### Calculated work function and density of states near the Fermi level of films with (110) faces

Values of work function and density of states near the Fermi level are given for 12 films with (110) faces. All were calculated with r2SCAN+rVV10 in VASP. Lattice parameters and atomic positions come from an earlier relaxation with r2SCAN.

| crystal | crystal structure | film | work function (eV) | DOS within 0.2 eV of the Fermi level (states/eV per atom) |
|---|---|---|---|---|
| CdO(110) | rock salt | 9.9 Å | 5.043 | 0.13 |
| NiSi(110) | Pmmn | 8.8 Å | 4.897 | 0.24 |
| TaC(110) | zinc blende | 10.2 Å | 4.056 | 0.35 |
| WAs(110) | I4_1md | 4.7 Å | 4.990 | 0.41 |
| FeSi2(110) | fluorite | 3.8 Å | 4.762 | 0.42 |
| TiVCN(110) | P4/mmm | 4.1 Å | 3.285 | 0.52 |
| TiAlNi2(110) | Heusler | 6.2 Å | 4.309 | 0.55 |
| ScS(110) | rock salt | 5.5 Å | 2.812 | 0.60 |
| RhO2(110) | rutile | 12.7 Å | 6.717 | 0.70 |
| NbAlRu2(110) | P4/mmm | 6.5 Å | 4.745 | 0.71 |
| TiMoN(110) | I4_1md | 7.4 Å | 3.570 | 0.78 |
| Ta(110) | bcc | 13.9 Å | 4.914 | 1.22 |

CdO(110) has the lowest density of states near the Fermi level in the table, at 0.13 states/eV per atom. The highest density of states near the Fermi level, 1.22 states/eV per atom, is found for Ta(110). Sorting the entries by work function does not bring the density of states near the Fermi level into any clear order. Although NiSi(110) and Ta(110) are close in work function, at 4.897 eV and 4.914 eV, they differ clearly in density of states near the Fermi level, at 0.24 states/eV per atom and 1.22 states/eV per atom.